Poisson's ratio, transverse speed of sound, elastic constant C11 and maximum zone-centre phonon frequency without LO shift of crystals that contain sulfur

For 11 crystals that contain sulfur, the table reports the Poisson's ratio, transverse speed of sound, elastic constant C11 and maximum zone-centre phonon frequency without LO shift, computed at the Stillinger-Weber level in LAMMPS 22 Jul 2025.

| crystal | Poisson's ratio | transverse speed of sound (km/s) | C11 (GPa) | max. phonon at Γ, no LO shift (cm⁻¹) |
|---|---|---|---|---|
| CdS (wurtzite) | 0.22 | 2.939 | 118.80 | 383 |
| Cd5HgSe2S4 (P3m1) | 0.26 | 2.478 | 107.97 | 374 |
| Cd4HgSe4S (R3m) | 0.27 | 2.214 | 97.53 | 358 |
| ZnCdHgS3 (P3m1) | 0.31 | 2.437 | 127.54 | 444 |
| Cd2Hg5S7 (R3m) | 0.31 | 2.038 | 107.73 | 369 |
| Zn5Se4S (I-4m2) | 0.31 | 2.435 | 108.10 | 434 |
| Zn3Hg3TeSe2S3 (P31m) | 0.32 | 2.051 | 109.84 | 406 |
| Zn6Te4SeS (P3) | 0.33 | 2.358 | 123.02 | 410 |
| Zn3Te2S (I-4m2) | 0.33 | 2.358 | 133.86 | 414 |
| Hg5Se4S (I-4m2) | 0.34 | 1.555 | 83.42 | 336 |
| Hg3SeS2 (P31m) | 0.34 | 1.678 | 93.80 | 343 |

A higher maximum zone-centre phonon frequency without LO shift goes, for most of the crystals, with a higher elastic constant C11. One case that departs from this is Zn5Se4S, whose maximum zone-centre phonon frequency without LO shift of 434 cm⁻¹ exceeds the 383 cm⁻¹ of CdS, while its elastic constant C11 of 108.10 GPa is lower than the 118.80 GPa of CdS. Of the crystals listed, Zn3Te2S has the highest elastic constant C11 (133.86 GPa) and Hg5Se4S the lowest (83.42 GPa).